## Calculated density of states near the Fermi level and work function of films with (110) faces

All values in the table were calculated with LDA using CP2K. They cover the density of states near the Fermi level and work function of 8 films with (110) faces.

| crystal | crystal structure | film | DOS within 0.2 eV of the Fermi level (states/eV per atom) | work function (eV) |
|---|---|---|---|---|
| YMg(110) | CsCl type | 10.8 Å | 1.2 | 3.9 |
| Mo(110) | bcc | 6.7 Å | 1.0 | 5.3 |
| SiSn2(110) | – | 12 Å, Si at the surface | 0.7 | 4.9 |
| YAl(110) | CsCl type | 10.1 Å | 0.6 | 3.6 |
| Al2CoCu(110) | P4/mmm | 8.0 Å | 0.5 | 4.9 |
| TiN(110) | rock salt | 6.0 Å | 0.5 | 3.6 |
| AlNi(110) | – | 12 Å, Al at the surface | 0.5 | 4.9 |
| Al2CuAg(110) | P4mm | 4.0 Å | 0.4 | 4.6 |

In the table, Al2CuAg(110) has the lowest density of states near the Fermi level, 0.4 states/eV per atom, and YMg(110) the highest, 1.2 states/eV per atom. Work function and density of states near the Fermi level show no consistent trend with respect to each other here.